### Computed substitution energy, change in volume per atom and distance to the site's neighbours of point defects in crystals that contain zirconium

For 7 point defects in crystals that contain zirconium, the table gives the substitution energy, change in volume per atom and distance to the site's neighbours that MACE 0.3.16 yields at the MACE-MPA-0 level.

\begin{tabular}{lrrrrr}
\hline
crystal & crystal structure & defect & substitution energy (eV) & change in volume (\%) & mean distance to neighbours (Å) \\
\hline
Zr3HfN4 & Pm-3m & S-doped, cell of 64 atoms & 2.13 & 1.47 & 2.46 \\
ZrTi3Si8 & Cm & Nb-doped, cell of 24 atoms & 0.36 & 0.64 & 2.71 \\
ZrHf3O8 & I-42m & Bi-doped, cell of 24 atoms & 7.95 & 5.91 & 2.31 \\
Zr4O & R-3 & Cl-doped, cell of 30 atoms & 4.63 & 2.13 & 2.46 \\
Ba2ZrO4 & I4/mmm & Hf-doped, cell of 35 atoms & -0.74 & -0.49 & 2.10 \\
ZrNi & Cmcm & W-doped, cell of 24 atoms & 1.62 & -2.15 & 2.60 \\
ZrTa2C3 & P-3m1 & Sc-doped, cell of 24 atoms & 0.07 & -0.40 & 2.32 \\
\hline
\end{tabular}

Crystals with a larger change in volume per atom mostly have a higher substitution energy as well. An exception is Sc-doped ZrTa2C3, whose change in volume per atom of -0.40 % is larger than that of W-doped ZrNi (-2.15 %), while its substitution energy, 0.07 eV, is lower than that of W-doped ZrNi, 1.62 eV. The table places Bi-doped ZrHf3O8 at the top in substitution energy, with 7.95 eV, and Hf-doped Ba2ZrO4 at the bottom, with -0.74 eV.